# Calculated lattice parameter a and transverse speed of sound of crystals with the Heusler structure

Calculated values of the lattice parameter a and transverse speed of sound are given below for 8 crystals with the Heusler structure. They were obtained with PBE, using VASP.

```
crystal	a (Å)	transverse speed of sound (km/s)
TaAlFe2	5.9062	3.7
NbAlRu2	6.1825	3.6
TiNbRu2	6.2552	2.7
Ta2OsW	6.4220	2.7
LiIn2Pd	6.6412	1.8
Li2LaGa	6.8927	2.3
Li2LaAl	6.9834	2.7
Li2LaIn	7.1282	2.3
```

In general, a larger lattice parameter a is accompanied by a lower transverse speed of sound, although the relation is not strict. The tendency does not hold for Li2LaAl and LiIn2Pd. Here Li2LaAl has the larger lattice parameter a (6.9834 Å, against 6.6412 Å for LiIn2Pd), but its transverse speed of sound, 2.7 km/s, is higher than the 1.8 km/s found for LiIn2Pd. The highest transverse speed of sound in the table is found for TaAlFe2 (3.7 km/s), and the lowest transverse speed of sound for LiIn2Pd (1.8 km/s). When the 3 crystals that contain aluminium are taken separately, their transverse speeds of sound average 3.3 km/s. The other crystals average 2.4 km/s.